## Calculated values of density, lattice parameter c and volume per atom for crystals of space group I4/mmm that contain aluminium

For 6 crystals of space group I4/mmm that contain aluminium, the table gives the density, lattice parameter c and volume per atom as we calculate them with PBE+D3(BJ), using CP2K. We take the mean atomic mass from the formula, not from the calculations.

\begin{tabular}{lrrrr}
\hline
crystal & density (g/cm³) & c (Å) & volume per atom (Å³) & mean atomic mass (u) \\
\hline
Al3Cu & 4.13 & 7.769 & 14.5 & 36.1 \\
Al3In & 4.40 & 8.289 & 18.5 & 48.9 \\
Al3Sn & 4.39 & 8.499 & 18.9 & 49.9 \\
Al3Sb & 4.41 & 8.913 & 19.1 & 50.7 \\
SrAl4 & 3.01 & 11.164 & 21.6 & 39.1 \\
BaAl4 & 3.56 & 11.265 & 22.9 & 49.1 \\
\hline
\end{tabular}

Al3Cu gives the smallest volume per atom we find in this table, 14.5 Å³, while BaAl4 gives the largest volume per atom, 22.9 Å³. The order by volume per atom and the order by lattice parameter c match for every crystal in the table.